Calculated mean nearest-neighbour distance and minimum direct gap are tabulated for 9 crystals that contain lead. Calculations were done with LDA in GPAW. Mean atomic masses are taken from the formulas, not from the calculations.

| crystal | structure | mean nearest-neighbour distance (Å) | mean atomic mass (u) | minimum direct gap (eV) |
|---|---|---|---|---|
| NaPbI3 | cubic perovskite | 3.3098 | 122.18 | 0.9 |
| Pb2TeS | R-3m | 2.9978 | 143.51 | 0.3 |
| MgPbTeSe | R3m | 2.8782 | 109.52 | 0.8 |
| SnPbTeSe | P3m1 | 2.8427 | 133.12 | 0.8 |
| HgPbTeSe | R3m | 2.7507 | 153.59 | 0.4 |
| RbNaPb2F6 | P4/mmm | 2.4277 | 63.68 | 3.3 |
| MgPbO2 | P4mm | 2.0654 | 65.88 | 2.3 |
| ZnPbO2 | P4mm | 2.0643 | 76.14 | 1.6 |
| LiPbF3 | cubic perovskite | 2.0575 | 54.23 | 3.7 |

Where the minimum direct gap is larger, the mean nearest-neighbour distance is usually smaller. Compare NaPbI3 (minimum direct gap 0.9 eV, mean nearest-neighbour distance 3.3098 Å) with HgPbTeSe (minimum direct gap 0.4 eV, mean nearest-neighbour distance 2.7507 Å). NaPbI3 has the larger minimum direct gap, yet the larger mean nearest-neighbour distance. NaPbI3 has the largest mean nearest-neighbour distance in the table, at 3.3098 Å. LiPbF3 has the smallest, at 2.0575 Å. Calculations like these leave open whether all of the crystals can be made. Some of them are only known on paper.